Here we have 11 crystals of space group P-4m2. Their mean nearest-neighbour distance and minimum direct gap were computed with PBEsol, using the unnamed code. The formula alone gives the mean atomic mass, so that column does not depend on the calculations.

| crystal | mean atomic mass (u) | mean nearest-neighbour distance (Å) | minimum direct gap (eV) |
|---|---|---|---|
| AlInP2 | 50.94 | 2.42 | 1.7 |
| TiSi3O8 | 21.68 | 1.63 | 4.3 |
| Ga3AsP2 | 57.67 | 2.38 | 1.3 |
| Zn4Te3Se | 90.41 | 2.57 | 1.1 |
| AlGa7As8 | 69.65 | 2.45 | 0.6 |
| Al2Ga2As3P | 56.14 | 2.42 | 1.1 |
| InAlN2 | 42.45 | 1.98 | 1.1 |
| Si3GeO8 | 23.74 | 1.62 | 4.8 |
| AlGaIn2P4 | 56.28 | 2.42 | 1.3 |
| HfSi3O8 | 32.56 | 1.64 | 4.8 |
| LuTaO4 | 69.99 | 2.07 | 2.7 |

- As a rule, crystals with a larger mean nearest-neighbour distance here also have a higher mean atomic mass, though not every pair follows it.
- Look at AlInP2 and LuTaO4 to see that the rule is not strict: AlInP2 has a larger mean nearest-neighbour distance (2.42 Å against 2.07 Å), but a lower mean atomic mass (50.94 u against 69.99 u).
- A further counterexample: Al2Ga2As3P has a larger mean nearest-neighbour distance than Ga3AsP2, 2.42 Å compared with 2.38 Å, and still its mean atomic mass (56.14 u) is lower than that of Ga3AsP2 (57.67 u).
- For the mean nearest-neighbour distance, the extremes are Zn4Te3Se (2.57 Å) and Si3GeO8 (1.62 Å).